## Table of minimum direct gaps, crystals of space group Cc

For 9 crystals of space group Cc, minimum direct gaps were computed. The method was PBEsol, and the program was Quantum ESPRESSO 7.5. The table shows the results. These calculations start from structures relaxed with another method, PBE. The mean atomic mass is not a calculated result. It follows from the formula.

| crystal | minimum direct gap (eV) | mean atomic mass (u) |
|---|---|---|
| Si5GeN8 | 4.1 | 23.22 |
| Si2GeN4 | 3.3 | 26.40 |
| SiGeO4 | 4.1 | 27.45 |
| Ti2N2O | 1.4 | 27.95 |
| SiGeN2O | 3.6 | 28.95 |
| Si5GeP8 | 0.5 | 32.92 |
| Si2PbN4 | 1.0 | 45.63 |
| SiGeSnS6 | 1.8 | 45.75 |
| Au2PbS3 | 0.3 | 116.22 |

Split the table by whether the crystals contain germanium. The 6 that do have a mean minimum direct gap of 2.9 eV. The others have a mean of 0.9 eV. Crystals with a larger minimum direct gap mostly have a lower mean atomic mass. SiGeSnS6 does not follow this. Its minimum direct gap is larger than that of Si5GeP8, 1.8 eV against 0.5 eV. Yet its mean atomic mass is higher: 45.75 u against 32.92 u.